Data for crystals that contain aluminium: longitudinal speed of sound and band gap

The table lists the longitudinal speed of sound and band gap of 15 crystals that contain aluminium, calculated with r2SCAN in the unnamed code.

```
crystal            longitudinal speed of sound (km/s)  band gap (eV)
TiAlCuW (F-43m)                                 5.041            0.0
Al5AsP4 (I-4)                                   7.650            1.9
GaAlN2 (P4/mmm)                                 9.410            1.7
TaAlO4 (I4_1/amd)                               7.524            4.3
AlB2Sb3 (C222_1)                                5.480            0.5
YAlO3 (Imma)                                    8.071            5.0
AlGa2N3 (I-4m2)                                 8.295            2.9
AlIn3N4 (R-3m)                                  6.802            1.3
Al5InAs6 (Pmm2)                                 5.610            1.6
AlGaIn2O6 (R3)                                  6.880            2.8
AlFeAu2O4 (R-3m)                                5.209            0.0
TiNbAl2 (P4/mmm)                                6.907            0.0
Y3AlN4 (R-3m)                                   7.435            0.8
Al2RhRu (P4/mmm)                                6.882            0.0
AlGaO3 (R32)                                    8.886            5.0
```

A higher longitudinal speed of sound mostly goes with a larger band gap in these crystals. The trend does not hold for GaAlN2 relative to TaAlO4: longitudinal speed of sound 9.410 km/s against 7.524 km/s, band gap 1.7 eV against 4.3 eV. The crystal with the higher longitudinal speed of sound thus has the smaller band gap. The longitudinal speed of sound is highest for GaAlN2 and lowest for TiAlCuW, at 9.410 km/s and 5.041 km/s respectively.